The table lists the shear modulus, elastic constant C44 and formation energy of 9 crystals of four elements, calculated with r2SCAN in the unnamed code.

```
crystal              shear modulus (GPa)  C44 (GPa)  formation energy (eV/atom)
MgGaInSe4 (R3m)                    17.74         13                      -0.827
RbSn2AsBr2 (P-6m2)                 12.10         17                      -0.819
Zn5CdS3O3 (P3m1)                   28.07         20                      -1.135
Rb2KTa3O9 (P3m1)                   43.65         35                      -2.862
SrCaSn2O6 (P4/mmm)                 97.11         83                      -2.388
Ba3Hf2SnO9 (P4/mmm)               106.74        100                      -3.263
MnCoRhGe (F-43m)                   80.62        109                      -0.433
TaAlPb2O6 (Fm-3m)                 100.60        119                      -2.431
Ti2NbC2N (I4mm)                   207.97        191                      -1.229
```

Ti2NbC2N has the highest shear modulus in the table, 207.97 GPa, and RbSn2AsBr2 has the lowest, 12.10 GPa. Crystals with a higher elastic constant C44 mostly have a higher shear modulus as well. An exception is RbSn2AsBr2, whose elastic constant C44 of 17 GPa is higher than that of MgGaInSe4 (13 GPa), while its shear modulus, 12.10 GPa, is lower than that of MgGaInSe4, 17.74 GPa. These calculations do not show whether all of these crystals can be made, and some of them exist only on paper.